## Calculated elastic constant C44, shear modulus, elastic constant C12 and elastic constant C13 for crystals that contain sodium

Here we collect 18 crystals that contain sodium. For each, the elastic constant C44, shear modulus, elastic constant C12 and elastic constant C13 were calculated with PBEsol, using the unnamed code.

| crystal | C44 (GPa) | shear modulus (GPa) | C12 (GPa) | C13 (GPa) |
|---|---|---|---|---|
| NaZnP (P4/nmm) | 26 | 28.53 | 18 | 24.2 |
| NaMgP (P4/nmm) | 17 | 23.24 | 6 | 22.9 |
| Na3BrCl2 (P-6m2) | 7 | 10.80 | 17 | 11.7 |
| NaBiO3 (R3c) | 68 | 57.57 | 61 | 67.7 |
| NaInRe2O8 (I-4) | 2 | 5.47 | 15 | 16.4 |
| BaNaNb2O6 (P4/mmm) | 84 | 105.50 | 156 | 88.4 |
| K3NaSe2O8 (P-3m1) | 15 | 17.65 | 21 | 12.6 |
| Na3CrBr6 (P-31c) | 7 | 6.46 | 16 | 11.6 |
| NaZnAs (P4/nmm) | 21 | 23.56 | 15 | 21.1 |
| NaTaO2 (P6_3/mmc) | 80 | 113.33 | 112 | 57.4 |
| NaBiO3 (R-3c) | 42 | 45.85 | 72 | 64.4 |
| Na2La2Si3O10 (I4/mmm) | 76 | 89.95 | 140 | 93.4 |
| NaMgSb (P4/nmm) | 13 | 16.31 | 6 | 15.5 |
| Na2TaNbO6 (P4/mmm) | 78 | 112.21 | 74 | 73.7 |
| NaMg2AlTe4 (I-42m) | 14 | 8.76 | 27 | 28.2 |
| BaNaTa2O6 (P4/mmm) | 83 | 109.64 | 172 | 88.5 |
| NaGaTe2 (I4/mcm) | 11 | 10.39 | 27 | 10.6 |
| NaLaZr2O6 (P4/mmm) | 56 | 77.40 | 66 | 106.0 |

Among these crystals, NaTaO2 has the highest shear modulus, at 113.33 GPa, and NaInRe2O8 the lowest shear modulus, at 5.47 GPa. Crystals with a higher shear modulus mostly have a higher elastic constant C44 as well, although this is a tendency rather than a strict rule. Not every pair follows this. Although Na3BrCl2 has a higher shear modulus than NaMg2AlTe4 (10.80 GPa against 8.76 GPa), its elastic constant C44 is lower (7 GPa against 14 GPa). The 3 crystals that contain tantalum have a mean shear modulus of 111.73 GPa, while the others have a mean of 35.16 GPa.